### Results for crystals that contain tellurium: formation energy, maximum atomic spin moment and volume per atom

The table below lists the formation energy, maximum atomic spin moment and volume per atom of 14 crystals that contain tellurium, as calculated with PBE+U in VASP 6.6.1.

| crystal | structure | formation energy (eV/atom) | max. spin moment of an atom (μB) | volume per atom (Å³) |
|---|---|---|---|---|
| Gd3AgSnTe7 | P6_3 | -1.143 | 6.90 | 31.20 |
| LiGd5Te8 | I-4 | -1.566 | 6.90 | 29.68 |
| Gd6Rh4Te15 | C2/m | -1.104 | 6.91 | 28.41 |
| RbCrTe2O8 | P321 | -1.593 | 2.90 | 19.43 |
| CsFeTe2O6 | P6_3mc | -1.674 | 4.33 | 19.20 |
| K2CoTe2O6 | C2/m | -1.648 | 2.74 | 17.31 |
| Mn2Te3O9 | P6_3/m | -1.603 | 4.08 | 16.97 |
| Fe2Te3O9 | P6_3/m | -1.551 | 4.31 | 16.27 |
| Ba2NiTeO6 | R-3m | -2.308 | 1.77 | 14.36 |
| VTeO3F | P2_1/m | -2.124 | 1.92 | 14.22 |
| YMnTeO6 | C2/c | -2.420 | 3.85 | 12.83 |
| NiTeO3 | Pnma | -1.388 | 1.78 | 11.96 |
| Na4NiTeO6 | P-1 | -1.808 | 1.77 | 11.95 |
| Co3TeO6 | P-1 | -1.424 | 2.72 | 11.54 |

A mean maximum atomic spin moment of 6.90 μB is found for the 3 crystals that contain gadolinium, and one of 2.92 μB for the remaining crystals. Comparing the columns shows that a larger maximum atomic spin moment mostly accompanies a larger volume per atom, even if the pattern has exceptions. Not every pair fits the tendency. The volume per atom of Ba2NiTeO6 (14.36 Å³) is larger than that of Co3TeO6 (11.54 Å³), but the maximum atomic spin moment of Ba2NiTeO6, 1.77 μB, is smaller than the 2.72 μB found for Co3TeO6.